Here we have 11 point defects in crystals that contain tin, and for each of them the change in volume per atom, distance to the site's neighbours and substitution energy as calculated with PET-OMAD-S. The calculations were run in UPET 0.3.1.

| crystal | crystal structure | defect | change in volume (%) | mean distance to neighbours (Å) | substitution energy (eV) |
|---|---|---|---|---|---|
| Cu2ZnSnS4 | I-42m | Ga-doped, cell of 32 atoms | −1.71 | 2.30 | −0.8 |
| PtSn2 | fluorite | Al-doped, cell of 24 atoms | −1.58 | 2.67 | −0.5 |
| Si3Ge4Sn | R3m | In-doped, cell of 32 atoms | −0.29 | 2.56 | 0.3 |
| BaSnO3 | cubic perovskite | Pb-doped, cell of 35 atoms | −0.27 | 2.93 | 4.3 |
| Si3SnC4 | P3m1 | N-doped, −1.5% biaxial strain in the (0001) plane, cell of 32 atoms | −0.11 | 1.95 | −1.2 |
| CuAu5Sn6 | C2/m | Ga-doped, cell of 36 atoms | 0.17 | 2.82 | 0.4 |
| Si3Ge2Sn2C3 | P3m1 | N-doped, cell of 30 atoms | 0.17 | 1.83 | −0.8 |
| NiCuAgSn | F-43m | Sb-doped, cell of 32 atoms | 0.26 | 2.65 | 0.3 |
| MgCu4Sn | F-43m | Pb-doped, cell of 24 atoms | 1.00 | 2.95 | 0.8 |
| LaNi2SiSn | I4mm | Ga-doped, cell of 25 atoms | 1.02 | 2.49 | 0.5 |
| SnSeS | I4_1md | Bi-doped, cell of 24 atoms | 1.76 | 2.82 | 0.9 |

- There is a tendency here: where the distance to the site's neighbours is larger, the substitution energy is mostly higher as well.
- One exception is Al-doped PtSn2 compared with Ga-doped LaNi2SiSn. Although the distance to the site's neighbours of Al-doped PtSn2 is larger, at 2.67 Å against 2.49 Å, its substitution energy of −0.5 eV is lower than the 0.5 eV of Ga-doped LaNi2SiSn.
- The 4 crystals that contain silicon have a mean distance to the site's neighbours of 2.21 Å, the others one of 2.73 Å.
- The largest distance to the site's neighbours in the table belongs to Pb-doped MgCu4Sn, at 2.95 Å, and the smallest to N-doped Si3Ge2Sn2C3, at 1.83 Å.